The table covers 9 crystals of three elements. Their density and mean nearest-neighbour distance were obtained from calculations with CHGNet 0.3.0 in the chgnet package. Unlike the other columns, the mean atomic mass does not come from the calculations but from the formula.

```
crystal,structure,density (g/cm³),mean atomic mass (u),mean nearest-neighbour distance (Å)
GdInAu,P-62m,10.85,156.3,2.9635
NiPtSi2,P2_1,9.21,77.5,2.3494
TaInO4,P2/c,7.95,60.0,1.9831
Ga2InN3,P-3m1,7.56,49.4,2.1875
BeSiAs2,I-42d,4.00,46.7,2.2983
YSc2N3,I4/mmm,4.78,36.8,2.2147
MgZn3O4,Cm,4.78,35.6,1.9964
Ti2AlC,P6_3/mmc,4.01,33.7,2.3046
Li8CoO6,P6_3cm,2.42,14.0,1.9186
```

GdInAu has the highest density in the table (10.85 g/cm³), and Li8CoO6 has the lowest density (2.42 g/cm³). The density follows the mean atomic mass in most cases: a higher mean atomic mass, a higher density.

Compare BeSiAs2 and MgZn3O4: mean atomic mass 46.7 u and 35.6 u, density 4.00 g/cm³ and 4.78 g/cm³. Despite the higher mean atomic mass, BeSiAs2 has the lower density. Volume per atom: 19.4 Å³ for BeSiAs2, 12.4 Å³ for MgZn3O4. This difference is large enough that BeSiAs2 is less dense even though its atoms are heavier.